Films that contain aluminium: minimum direct gap, mean nearest-neighbour distance and surface energy

The data set covers 7 films that contain aluminium. For each crystal it gives minimum direct gap, mean nearest-neighbour distance and surface energy, calculated with r2SCAN using VASP.

```
crystal             crystal structure    film  minimum direct gap (eV)  mean nearest-neighbour distance (Å)  surface energy (J/m²)
Al4GeO8(001)                     C2/m  22.8 Å                    2.824                                1.787                   1.74
Al2InP3(100)                     Imm2   4.0 Å                    2.603                                2.321                   0.74
Al3In2P5(11-20)                   R3m   4.0 Å                    2.531                                2.346                   0.68
Al3Ga2As5(11-20)                  R3m   8.0 Å                    1.782                                2.432                   0.80
AlP(110)                  zinc blende  13.5 Å                    1.709                                2.343                   1.05
AlIn2Sb2As(010)                  Imm2  19.8 Å                    0.679                                2.632                   0.47
Al4GaSb2As3(11-20)                R3m   6.2 Å                    0.450                                2.488                   0.72
```

The surface energy ranges from 0.47 J/m² for AlIn2Sb2As(010) to 1.74 J/m² for Al4GeO8(001). Where the surface energy is higher, the mean nearest-neighbour distance is usually smaller. Compare Al3Ga2As5(11-20) with Al2InP3(100). The surface energy of Al3Ga2As5(11-20), 0.80 J/m², is higher than the 0.74 J/m² of Al2InP3(100). The mean nearest-neighbour distance of Al3Ga2As5(11-20), 2.432 Å, is larger than the 2.321 Å of Al2InP3(100). This goes against the tendency. For the 3 crystals that contain indium, the surface energy averages 0.63 J/m². For all others it averages 1.08 J/m².